The table holds calculated density and mean nearest-neighbour distance for 19 crystals that contain germanium. The method was PET-OMat-S, and the program was UPET. The mean atomic mass was worked out from the formula. It is not a result of the calculations.

| crystal | density (g/cm³) | mean nearest-neighbour distance (Å) | mean atomic mass (u) |
|---|---|---|---|
| Si3Ge3N8 (P-6) | 4.23 | 1.775 | 29.59 |
| Si7Ge (I-42m) | 2.69 | 2.372 | 33.65 |
| Zr2SiGeO8 (R3m) | 2.29 | 1.735 | 34.26 |
| Ge3SnO8 (P2) | 6.28 | 1.907 | 38.72 |
| TiVSi3Ge (C2) | 5.07 | 2.529 | 42.62 |
| Si9Ge5 (Imm2) | 3.40 | 2.400 | 43.99 |
| Si5Ge3 (P3m1) | 3.45 | 2.401 | 44.79 |
| TaSi3Ge2C2 (Pm) | 6.17 | 2.054 | 54.31 |
| Cd2WGeO6 (R3) | 6.76 | 2.013 | 57.73 |
| ZrTiSiGe (Pm) | 5.86 | 2.592 | 59.95 |
| FeGe (P2_13) | 8.42 | 2.360 | 64.24 |
| CuGe2 (I4/mcm) | 7.10 | 2.627 | 69.60 |
| LaFe2Ge2 (I4/mmm) | 7.50 | 2.540 | 79.17 |
| BaGe2 (I4_1/amd) | 5.44 | 2.812 | 94.20 |
| GdRu2Ge2 (I4/mmm) | 9.19 | 2.611 | 100.93 |
| HfFeGe (P-62m) | 11.02 | 2.556 | 102.32 |
| GeSnSb2Te4Se (Cm) | 5.76 | 2.845 | 113.80 |
| GeSn4Te5 (I4) | 6.13 | 3.005 | 118.55 |
| GePb3C2 (Imm2) | 8.54 | 2.416 | 119.71 |

Sort the crystals by mean atomic mass. The mean nearest-neighbour distance then mostly grows as well. So a higher mean atomic mass tends to mean a larger mean nearest-neighbour distance. The trend fails for GePb3C2 and CuGe2. Their mean atomic mass values are 119.71 u and 69.60 u. Their mean nearest-neighbour distance values are 2.416 Å and 2.627 Å. The mean nearest-neighbour distance of GePb3C2 is smaller, although its mean atomic mass is higher. GeSn4Te5 has the largest mean nearest-neighbour distance in the table, 3.005 Å. The smallest mean nearest-neighbour distance belongs to Zr2SiGeO8, with 1.735 Å. Si7Ge and Zr2SiGeO8 are almost alike in mean atomic mass, with 33.65 u and 34.26 u. In mean nearest-neighbour distance they are clearly apart, with 2.372 Å and 1.735 Å.